### Calculated distance to the site's neighbours, substitution energy and maximum atomic spin moment of point defects in crystals that contain silicon

For 6 point defects in crystals that contain silicon, the distance to the site's neighbours, substitution energy and maximum atomic spin moment were calculated with PBE, using VASP 6.6.1. The results are gathered in the table below.

| crystal | crystal structure | defect | mean distance to neighbours (Å) | substitution energy (eV) | max. spin moment of an atom (μB) |
|---|---|---|---|---|---|
| Zn2SiO4 | I-42d | B-doped, cell of 28 atoms | 1.49 | 3.64 | 0.15 |
| Si3N4 | I-43d | C-doped, cell of 28 atoms | 1.83 | 2.97 | 0.35 |
| Si3GeO8 | P-4 | Ga-doped, cell of 24 atoms | 1.84 | 5.66 | 0.36 |
| CdSiN2 | R3m | Cu-doped, cell of 28 atoms | 2.12 | −0.21 | 0.35 |
| CoSi | CsCl type | Fe-doped, cell of 32 atoms | 2.40 | −0.22 | 1.08 |
| V6GaSi | Pm-3 | As-doped, cell of 32 atoms | 2.67 | 0.05 | 0.14 |

The distance to the site's neighbours and the substitution energy tend to move in opposite directions: where the distance to the site's neighbours is larger, the substitution energy is mostly lower. The tendency is not without exceptions. Compare Ga-doped Si3GeO8 with B-doped Zn2SiO4: the distance to the site's neighbours of Ga-doped Si3GeO8, 1.84 Å, is larger than the 1.49 Å of B-doped Zn2SiO4, and yet the substitution energy of Ga-doped Si3GeO8, 5.66 eV, is higher than that of B-doped Zn2SiO4, 3.64 eV. Of all the crystals listed, As-doped V6GaSi has the largest distance to the site's neighbours, at 2.67 Å. The smallest distance to the site's neighbours belongs to B-doped Zn2SiO4, at 1.49 Å.

Here we consider neutral defects only, and the energies assume that atoms are exchanged with the pure elements.